**Sheets that contain germanium: calculated electron affinity and ionisation energy**

For 11 sheets that contain germanium, we calculated the electron affinity and ionisation energy with r2SCAN+rVV10, using VASP 6.6.1, and collect the results in the following table. We did not relax the structures again. They had already been relaxed with rev-vdW-DF2.

| crystal | form | electron affinity (eV) | ionisation energy (eV) |
|---|---|---|---|
| Ge2SeS | 2 layers | 3.533 | 4.908 |
| GeSnS2 | single layer | 3.814 | 4.955 |
| GeBi2Te4 | 2 layers | 4.189 | 5.007 |
| GeSnBi4Te8 | single layer | 4.242 | 5.134 |
| Sc2Ge2S5 | 2 layers | 5.018 | 6.139 |
| GeBiSbTe4 | single layer | 4.176 | 5.177 |
| GeS | single layer | 3.279 | 5.256 |
| GeSe | 2 layers | 3.544 | 4.699 |
| GePbO2 | 2 layers | 2.473 | 4.752 |
| Ge2BrN | 2 layers | 4.396 | 5.414 |
| GeSnPCl | single layer | 4.484 | 5.759 |

Looking down the table, one sees that the electron affinity mostly follows the ionisation energy: crystals with a higher ionisation energy usually have a larger electron affinity. GeS is an exception to this trend: its ionisation energy is higher than that of GeSnS2 (5.256 eV against 4.955 eV), yet its electron affinity is smaller (3.279 eV against 3.814 eV). The electron affinity is largest for Sc2Ge2S5 (5.018 eV) and smallest for GePbO2 (2.473 eV).